Summary of minimum optical phonon frequency, volume per atom and density for crystals of space group P6_3/mmc

The minimum optical phonon frequency, volume per atom and density of 7 crystals of space group P6_3/mmc were calculated with the unnamed plane-wave code at the HISS level and are collected in the table.

| crystal | min. optical phonon at Γ (cm⁻¹) | volume per atom (Å³) | density (g/cm³) |
|---|---|---|---|
| LiNbO2 | 70.5 | 9.4 | 5.848 |
| MoN | 132.3 | 9.7 | 9.441 |
| MoC | 161.1 | 10.1 | 8.893 |
| MoP | 126.0 | 13.9 | 7.559 |
| Ti2In | 76.9 | 18.1 | 6.449 |
| CaCuAs | 83.0 | 20.0 | 4.931 |
| CaCuSb | 63.1 | 23.7 | 5.274 |

MoC has the highest minimum optical phonon frequency in the table (161.1 cm⁻¹), and CaCuSb the lowest minimum optical phonon frequency (63.1 cm⁻¹). In most cases a crystal with a higher density also has a higher minimum optical phonon frequency. Compare LiNbO2 and CaCuAs: 5.848 g/cm³ against 4.931 g/cm³ for the density, but 70.5 cm⁻¹ against 83.0 cm⁻¹ for the minimum optical phonon frequency, so the minimum optical phonon frequency of LiNbO2 is lower despite its higher density. Averaged over the 3 crystals that contain molybdenum, the minimum optical phonon frequency is 139.8 cm⁻¹. For the others it is 73.4 cm⁻¹.